The effective electron masses of 8 crystals of space group P2_1/m were calculated with r2SCAN by means of GPAW. The values are reported in the table below. The mean atomic mass given in the table is not a result of the calculations but follows directly from the formula.

| crystal | electron mass (mₑ) | mean atomic mass (u) |
|---|---|---|
| HfTiSe4 | 0.4 | 90.4 |
| LaLuO3 | 1.3 | 72.4 |
| Ag3SnP7 | 0.4 | 59.9 |
| HfTiS4 | 0.5 | 59.1 |
| Rb2Li2SeS | 0.3 | 49.3 |
| SnSO3 | 0.7 | 39.8 |
| Si2SnN4 | 0.4 | 33.0 |
| Na2ScPCO7 | 4.6 | 20.5 |

At one end of the range lies Na2ScPCO7, with an effective electron mass of 4.6 mₑ, and at the other end lies Rb2Li2SeS, with an effective electron mass of 0.3 mₑ. The values of the effective electron mass are scattered without apparent order when they are set against the mean atomic mass. Averaged over the 3 crystals that contain oxygen, the effective electron mass amounts to 2.2 mₑ. For the rest of the table the corresponding mean is 0.4 mₑ.